For 10 crystals of space group Cm we calculated the density and mean nearest-neighbour distance with PBEsol in the unnamed code, and the table collects the results. Unlike the other columns, the mean atomic mass is fixed by the formula alone. One caution: from calculations like these we cannot tell whether all of these crystals can be made, and some of them exist only on paper.

```
crystal      mean atomic mass (u)  density (g/cm³)  mean nearest-neighbour distance (Å)
Sb4Te5Se                    120.4              6.5                                2.958
YScAsTe                      84.1              5.8                                2.783
InCuAg                       95.4              9.7                                2.676
Al2Ga3InSb6                  92.4              5.2                                2.663
HfSnSe4                     102.2              5.9                                2.602
InCo2Cu                      74.1              9.5                                2.477
Zr2TaCo3                     90.0              9.8                                2.426
Zr4Hf4C3N5                   74.1             10.3                                2.267
NbAl2SbO8                    33.1              4.6                                1.859
TaSi3C4                      39.2              6.1                                1.786
```

Of all the crystals here, Sb4Te5Se has the largest mean nearest-neighbour distance, at 2.958 Å, and TaSi3C4 has the smallest, at 1.786 Å. The mean nearest-neighbour distance and the mean atomic mass mostly go up together here. Where the mean nearest-neighbour distance is larger, the mean atomic mass is usually higher too. YScAsTe and HfSnSe4 go against the trend. YScAsTe has the larger mean nearest-neighbour distance of the two (2.783 Å versus 2.602 Å), but its mean atomic mass of 84.1 u is lower than the 102.2 u we get for HfSnSe4.